## Films that contain silicon, with computed mean nearest-neighbour distance, minimum direct gap and ionisation energy

For 10 films that contain silicon, the mean nearest-neighbour distance, minimum direct gap and ionisation energy were calculated with PBE, using VASP, and the results are collected in the following table.

```json
[
  {"crystal": "SrCaSi(100)", "crystal structure": "Pnma", "film": "8.1 Å", "mean nearest-neighbour distance (Å)": 3.1166, "minimum direct gap (eV)": 0.2, "ionisation energy (eV)": 2.2},
  {"crystal": "SiSnSeO3(100)", "crystal structure": "–", "film": "9 Å, Se at the surface", "mean nearest-neighbour distance (Å)": 1.9068, "minimum direct gap (eV)": 0.5, "ionisation energy (eV)": 5.1},
  {"crystal": "Mg2Si(110)", "crystal structure": "antifluorite", "film": "9.0 Å", "mean nearest-neighbour distance (Å)": 2.7085, "minimum direct gap (eV)": 0.6, "ionisation energy (eV)": 3.9},
  {"crystal": "CaAl2Si2(11-20)", "crystal structure": "P-3m1", "film": "8.3 Å", "mean nearest-neighbour distance (Å)": 2.5830, "minimum direct gap (eV)": 0.9, "ionisation energy (eV)": 3.9},
  {"crystal": "Y2Si3N4O3(100)", "crystal structure": "P-42_1m", "film": "7.6 Å", "mean nearest-neighbour distance (Å)": 1.7385, "minimum direct gap (eV)": 1.4, "ionisation energy (eV)": 4.3},
  {"crystal": "MgSiN2(11-20)", "crystal structure": "R3m", "film": "6.2 Å", "mean nearest-neighbour distance (Å)": 1.7667, "minimum direct gap (eV)": 1.7, "ionisation energy (eV)": 4.9},
  {"crystal": "Al4SiO8(001)", "crystal structure": "C2/m", "film": "22.3 Å", "mean nearest-neighbour distance (Å)": 1.7790, "minimum direct gap (eV)": 2.6, "ionisation energy (eV)": 6.5},
  {"crystal": "MgSiO3(001)", "crystal structure": "C2/c", "film": "7.4 Å", "mean nearest-neighbour distance (Å)": 1.6956, "minimum direct gap (eV)": 2.7, "ionisation energy (eV)": 5.9},
  {"crystal": "LiSi2N3(110)", "crystal structure": "–", "film": "9 Å, Li at the surface", "mean nearest-neighbour distance (Å)": 1.7480, "minimum direct gap (eV)": 3.8, "ionisation energy (eV)": 5.5},
  {"crystal": "SiO2(100)", "crystal structure": "rutile", "film": "12.7 Å", "mean nearest-neighbour distance (Å)": 1.7546, "minimum direct gap (eV)": 4.6, "ionisation energy (eV)": 8.5}
]
```

At one end of the range lies SiO2(100), whose minimum direct gap of 4.6 eV is the largest in the table. At the other end lies SrCaSi(100), with 0.2 eV. On the whole, a higher ionisation energy is accompanied by a larger minimum direct gap, though some exceptions occur. The trend does not hold for SiSnSeO3(100) and CaAl2Si2(11-20): although SiSnSeO3(100) has the higher ionisation energy of the two (5.1 eV against 3.9 eV), its minimum direct gap of 0.5 eV is smaller than the 0.9 eV of CaAl2Si2(11-20).